For 8 crystals that contain magnesium, the minimum direct gap and effective electron mass given here were calculated with PBEsol, using VASP. All structures used here had first been relaxed with PBE. The mean atomic mass follows from the formula, so it is not a calculated result.

\begin{tabular}{lrrrr}
\hline
crystal & structure & minimum direct gap (eV) & mean atomic mass (u) & electron mass (mₑ) \\
\hline
MgSiO3 & C2/m & 4.64 & 20.1 & 0.41 \\
Mg4ZnO5 & I4/mmm & 3.35 & 24.3 & 0.33 \\
Mg2SiGeO6 & R3 & 4.48 & 24.5 & 0.39 \\
Mg2TiGeO6 & R3 & 3.19 & 26.5 & 1.29 \\
MgS & P6\_3mc & 3.21 & 28.2 & 0.25 \\
MgGeN2 & P2\_1/c & 2.20 & 31.2 & 0.24 \\
Mg6Te2SeS3 & P31m & 1.83 & 48.0 & 0.23 \\
MgTe & wurtzite & 2.26 & 76.0 & 0.17 \\
\hline
\end{tabular}

At 1.29 mₑ, the effective electron mass of Mg2TiGeO6 is the largest listed here. The smallest value, 0.17 mₑ, is that of MgTe. Taken as a whole, the table shows a tendency for the mean atomic mass to be lower in crystals whose effective electron mass is larger. Not every pair follows the pattern. For Mg2TiGeO6 and Mg4ZnO5, the effective electron masses are 1.29 mₑ and 0.33 mₑ, so Mg2TiGeO6 has the larger effective electron mass, yet the mean atomic masses are 26.5 u and 24.3 u, and the mean atomic mass of Mg2TiGeO6 is the higher one. Averaged over the 4 crystals that contain oxygen, the effective electron mass is 0.60 mₑ, compared with 0.22 mₑ for the rest.